Calculated densities of states near the Fermi level across crystals of three elements

We computed densities of states near the Fermi level with PBEsol in Quantum ESPRESSO for 11 crystals of three elements, and the table gives the results. Before these calculations, the crystal structures were relaxed with a different method, PBE. The mean atomic mass in the table is not a calculated result: it follows directly from the chemical formula.

| crystal | structure | DOS within 0.2 eV of the Fermi level (states/eV per atom) | mean atomic mass (u) |
|---|---|---|---|
| In3Cd2Ag3 | P-6m2 | 0.312 | 112 |
| InPd5P | P4/mmm | 0.161 | 97 |
| SrPd2As2 | I4/mmm | 0.405 | 90 |
| Ta4NbC5 | R-3m | 0.354 | 88 |
| CrHg2O4 | I4/mmm | 0.342 | 74 |
| Al2CuAg | R3m | 0.299 | 56 |
| NbVC | P3m1 | 0.585 | 52 |
| CrCd2O4 | I4/mmm | 0.324 | 49 |
| CoAgB2 | Amm2 | 0.425 | 47 |
| LaTiO3 | cubic perovskite | 0.416 | 47 |
| VRuO4 | Cmmm | 0.628 | 36 |

- On the whole, a crystal with a higher mean atomic mass usually has a lower density of states near the Fermi level.
- The tendency does not hold for SrPd2As2 compared with Al2CuAg. Although the mean atomic mass of SrPd2As2 is higher, at 90 u against 56 u, its density of states near the Fermi level of 0.405 states/eV per atom is higher than the 0.299 states/eV per atom of Al2CuAg.
- The highest density of states near the Fermi level in the table belongs to VRuO4 (0.628 states/eV per atom), the lowest to InPd5P (0.161 states/eV per atom).